I calculated the outward shift of the neighbours and maximum shift of a host atom of 19 point defects in crystals that contain titanium with GFN1-xTB, using tblite 0.8.0, and collect the results in the table below.

```json
[
  {"crystal": "TiN", "crystal structure": "I4/mmm", "defect": "N vacancy, +3.6% biaxial strain in the (001) plane, cell of 31 atoms", "mean outward shift of neighbours (Å)": -0.08, "max. shift of a host atom (Å)": 0.10},
  {"crystal": "HfTi3N4", "crystal structure": "P4/mmm", "defect": "N vacancy (next to 1 Hf and 5 Ti), cell of 31 atoms", "mean outward shift of neighbours (Å)": -0.06, "max. shift of a host atom (Å)": 0.09},
  {"crystal": "HfTi4N5", "crystal structure": "C2/m", "defect": "N vacancy (next to 2 Hf and 4 Ti), cell of 29 atoms", "mean outward shift of neighbours (Å)": -0.06, "max. shift of a host atom (Å)": 0.11},
  {"crystal": "HfTi4N4", "crystal structure": "I4/m", "defect": "Ti-on-Hf antisite, cell of 36 atoms", "mean outward shift of neighbours (Å)": -0.03, "max. shift of a host atom (Å)": 0.05},
  {"crystal": "Ti2C", "crystal structure": "Fd-3m", "defect": "C vacancy, cell of 23 atoms", "mean outward shift of neighbours (Å)": -0.01, "max. shift of a host atom (Å)": 0.04},
  {"crystal": "Ti3WN4", "crystal structure": "P-3m1", "defect": "N vacancy (next to 6 Ti), cell of 31 atoms", "mean outward shift of neighbours (Å)": -0.01, "max. shift of a host atom (Å)": 0.10},
  {"crystal": "Ti", "crystal structure": "hcp", "defect": "Ti vacancy, cell of 35 atoms", "mean outward shift of neighbours (Å)": -0.01, "max. shift of a host atom (Å)": 0.01},
  {"crystal": "Ti4CN3", "crystal structure": "Pmmm", "defect": "C-on-N antisite (site 1 of 2), cell of 32 atoms", "mean outward shift of neighbours (Å)": 0.00, "max. shift of a host atom (Å)": 0.04},
  {"crystal": "TiVC2", "crystal structure": "P4/mmm", "defect": "Ti vacancy, cell of 31 atoms", "mean outward shift of neighbours (Å)": 0.01, "max. shift of a host atom (Å)": 0.05},
  {"crystal": "TiC", "crystal structure": "P6_3/mmc", "defect": "Ti vacancy, cell of 31 atoms", "mean outward shift of neighbours (Å)": 0.05, "max. shift of a host atom (Å)": 0.08},
  {"crystal": "ZrTi7N4", "crystal structure": "Amm2", "defect": "Ti vacancy (site 3 of 4), cell of 23 atoms", "mean outward shift of neighbours (Å)": 0.06, "max. shift of a host atom (Å)": 0.11},
  {"crystal": "Ti4C3N", "crystal structure": "Pm-3m", "defect": "Ti vacancy (next to 4 C and 2 N), cell of 31 atoms", "mean outward shift of neighbours (Å)": 0.08, "max. shift of a host atom (Å)": 0.12},
  {"crystal": "ZrTi4N5", "crystal structure": "R-3m", "defect": "Zr vacancy, cell of 39 atoms", "mean outward shift of neighbours (Å)": 0.09, "max. shift of a host atom (Å)": 0.10},
  {"crystal": "ZrTi5N6", "crystal structure": "P-3m1", "defect": "Ti vacancy (site 1 of 3), cell of 47 atoms", "mean outward shift of neighbours (Å)": 0.10, "max. shift of a host atom (Å)": 0.11},
  {"crystal": "Ti2O", "crystal structure": "CdI2 type", "defect": "Ti vacancy, cell of 26 atoms", "mean outward shift of neighbours (Å)": 0.12, "max. shift of a host atom (Å)": 0.12},
  {"crystal": "Ti5CN4", "crystal structure": "C2/m", "defect": "Ti vacancy (next to 6 N), cell of 29 atoms", "mean outward shift of neighbours (Å)": 0.13, "max. shift of a host atom (Å)": 0.15},
  {"crystal": "Ti3SeS5", "crystal structure": "–", "defect": "Ti vacancy (next to 5 S and 1 Se), sheet, cell of 26 atoms", "mean outward shift of neighbours (Å)": 0.32, "max. shift of a host atom (Å)": 1.59},
  {"crystal": "Ti3SnSe8", "crystal structure": "–", "defect": "Se vacancy (next to 3 Ti), sheet, cell of 35 atoms", "mean outward shift of neighbours (Å)": 0.42, "max. shift of a host atom (Å)": 0.43},
  {"crystal": "TiSi5C6", "crystal structure": "P3m1", "defect": "Ti vacancy, cell of 47 atoms", "mean outward shift of neighbours (Å)": 0.62, "max. shift of a host atom (Å)": 1.23}
]
```

The outward shift of the neighbours and the maximum shift of a host atom broadly go together in this table. A larger outward shift of the neighbours usually comes with a larger maximum shift of a host atom. An exception is the C-on-N antisite in Ti4CN3: its outward shift of the neighbours of 0.00 Å is larger than that of the N vacancy in TiN (-0.08 Å), but its maximum shift of a host atom is smaller, 0.04 Å compared with 0.10 Å. I find the largest maximum shift of a host atom for the Ti vacancy in Ti3SeS5 (1.59 Å) and the smallest maximum shift of a host atom for the Ti vacancy in Ti (0.01 Å).